For 11 films that contain oxygen, the ionisation energy and minimum direct gap given below were obtained from rev-vdW-DF2 calculations carried out in VASP. Prior to these calculations, all structures were relaxed with r2SCAN.

```
crystal        crystal structure    film  ionisation energy (eV)  minimum direct gap (eV)
SnSiO4(010)                 Cmmm   6.4 Å                     7.7                    1.736
GeSnO4(010)                 Cmmm  13.3 Å                     7.6                    1.118
CaMoO4(001)               I4_1/a   8.5 Å                     7.6                    3.356
ZrHfO4(010)                   Pc  10.5 Å                     7.4                    3.957
SiGeO4(001)               P2_1/c   9.4 Å                     7.3                    2.670
Ga2O3(0001)                 R-3c   9.0 Å                     7.0                    2.870
Sc2O3(100)                  C2/m  22.5 Å                     6.8                    3.778
Zn3SO2(110)               Cmc2_1   5.1 Å                     6.4                    1.982
CdGeO3(11-20)               R-3c   5.3 Å                     6.4                    1.201
ZnCdO2(11-20)               P3m1  10.1 Å                     5.9                    0.635
Ta2O5(010)                  Pmmn   6.5 Å                     5.8                    2.982
```

Among these crystals, SnSiO4(010) has the highest ionisation energy (7.7 eV) and Ta2O5(010) the lowest ionisation energy (5.8 eV). No clear relation between ionisation energy and minimum direct gap is apparent in this table.